We calculate the minimum direct gaps of 18 crystals that contain silicon with HSE06 in VASP, and the following table reports the results. Before these calculations, we relax the crystal structures with PBE. The column of mean atomic masses follows from the formulas and owes nothing to the calculations. Not every crystal in this set is known to be makeable, since calculations of this kind do not decide the question. Some exist only on paper.

```
crystal    structure  mean atomic mass (u)  minimum direct gap (eV)
SiO2              Cc                 20.03                     7.33
SiO2          C222_1                 20.03                     7.34
TiSiO4          F222                 23.32                     5.34
TiSiO4         P-6m2                 23.32                     5.49
Sc2Si2O7        C2/m                 23.46                     6.51
NbAlSi2O8      I-4m2                 25.34                     5.09
SiGeO4       P-42_1m                 27.45                     4.62
Si5SnC6           Pm                 27.60                     1.98
ZrSiO4         P-6m2                 30.55                     6.35
Zr2TiSiO8      I-4m2                 32.20                     5.23
LaNbSi2O8      I-4m2                 34.66                     3.83
CrSi2         P6_422                 36.06                     1.59
HfSi2O6         C222                 36.74                     6.87
Si3Ge         P2_1/m                 39.22                     0.91
LaTaSi2O8      I-4m2                 42.00                     4.67
Si2Ge          I-4m2                 42.93                     1.23
Si2PbC3         Imm2                 49.90                     1.54
MoSi2         P6_222                 50.71                     1.11
```

For the minimum direct gap, SiO2 (C222_1) marks the upper end of the table at 7.34 eV, and Si3Ge marks the lower end at 0.91 eV. The mean atomic mass and the minimum direct gap largely run against each other: where the mean atomic mass is higher, the minimum direct gap is usually smaller.

One exception concerns HfSi2O6 and NbAlSi2O8: HfSi2O6 has the higher mean atomic mass, 36.74 u compared with 25.34 u, but its minimum direct gap, 6.87 eV, is larger than the 5.09 eV of NbAlSi2O8. Averaged over the 12 crystals that contain oxygen, the minimum direct gap is 5.72 eV. For the rest of the table it is 1.39 eV. For SiGeO4 the mean atomic mass is 27.45 u, for Si5SnC6 it is 27.60 u, almost the same. The minimum direct gap, in contrast, differs clearly: 4.62 eV and 1.98 eV.